Listed below are 6 crystals of space group C2/m together with their density, volume per atom and band gap. All values were obtained from PBE+D3(BJ) calculations performed in ABINIT.

| crystal | density (g/cm³) | volume per atom (Å³) | band gap (eV) |
|---|---|---|---|
| InSe | 6.21 | 25.908 | 0.55 |
| InS | 5.30 | 22.997 | 0.73 |
| BiI3 | 5.75 | 42.596 | 2.29 |
| BiBr3 | 5.22 | 35.681 | 2.69 |
| Hg3Bi2S2Cl8 | 5.65 | 26.773 | 2.93 |
| BiCl3 | 4.13 | 31.672 | 3.12 |

InSe shows the highest density in the set, 6.21 g/cm³, while BiCl3 shows the lowest, 4.13 g/cm³. As a tendency, the density is lower for crystals whose band gap is larger. The tendency does not hold for BiI3 and InS. Although the band gap of BiI3 is larger (2.29 eV compared with 0.73 eV), its density, 5.75 g/cm³, is higher than that of InS, 5.30 g/cm³. Along the series BiCl3 4.13 g/cm³, BiBr3 5.22 g/cm³, BiI3 5.75 g/cm³, in which one element is replaced by the next one down its group, the density increases at each step.